Calculated outward shift of the neighbours and maximum shift of a host atom of gallium vacancies in crystals that contain arsenic

For 13 gallium vacancies in crystals that contain arsenic, the table reports the outward shift of the neighbours and maximum shift of a host atom. All entries come from MACE-MPA-0 calculations that we run in MACE.

| crystal | crystal structure | defect | mean outward shift of neighbours (Å) | max. shift of a host atom (Å) |
|---|---|---|---|---|
| Ga6SbAs5 | Cm | Ga vacancy (site 6 of 6), cell of 23 atoms | -0.26 | 0.4 |
| AlGa7As8 | Cm | Ga vacancy (site 4 of 5), cell of 31 atoms | -0.26 | 0.3 |
| Ga3SbAsP | P3m1 | Ga vacancy (next to 3 P and 1 Sb), cell of 23 atoms | -0.51 | 2.2 |
| Ga2In2As3P | R3m | Ga vacancy (next to 3 As and 1 P), cell of 31 atoms | -0.21 | 0.2 |
| Al4Ga4As3P5 | Cm | Ga vacancy (site 1 of 4), cell of 31 atoms | -0.29 | 0.6 |
| Ga4SbAs3 | P-43m | Ga vacancy, cell of 31 atoms | -0.30 | 0.6 |
| Ga3In4Sb3As4 | Cm | Ga vacancy (site 2 of 3), cell of 27 atoms | -0.23 | 0.5 |
| GaAlAs2 | P-4m2 | Ga vacancy, cell of 31 atoms | -0.25 | 0.2 |
| Ga5InAs5P | Cm | Ga vacancy (site 3 of 5), cell of 35 atoms | -0.12 | 0.3 |
| AlGa2As3 | Cmc2_1 | Ga vacancy, cell of 35 atoms | -0.21 | 0.2 |
| Ga7As3P4 | R3 | Ga vacancy (site 3 of 3), cell of 41 atoms | -0.10 | 0.1 |
| Al2Ga2InAs5 | R3m | Ga vacancy (site 2 of 2), cell of 29 atoms | -0.24 | 0.3 |
| Ga3InSb2As2 | P3m1 | Ga vacancy (site 2 of 3), +1.6% biaxial strain in the (0001) plane, cell of 31 atoms | -0.26 | 0.3 |

A larger maximum shift of a host atom mostly goes with a smaller outward shift of the neighbours in this set. Compared with the Ga vacancy in AlGa7As8, the Ga vacancy in Ga3In4Sb3As4 has a larger maximum shift of a host atom (0.5 Å against 0.3 Å), yet a larger outward shift of the neighbours (-0.23 Å against -0.26 Å), contrary to the trend. We split the table into the 5 crystals that contain antimony and the others. Their mean outward shift of the neighbours is -0.31 Å and -0.21 Å, respectively.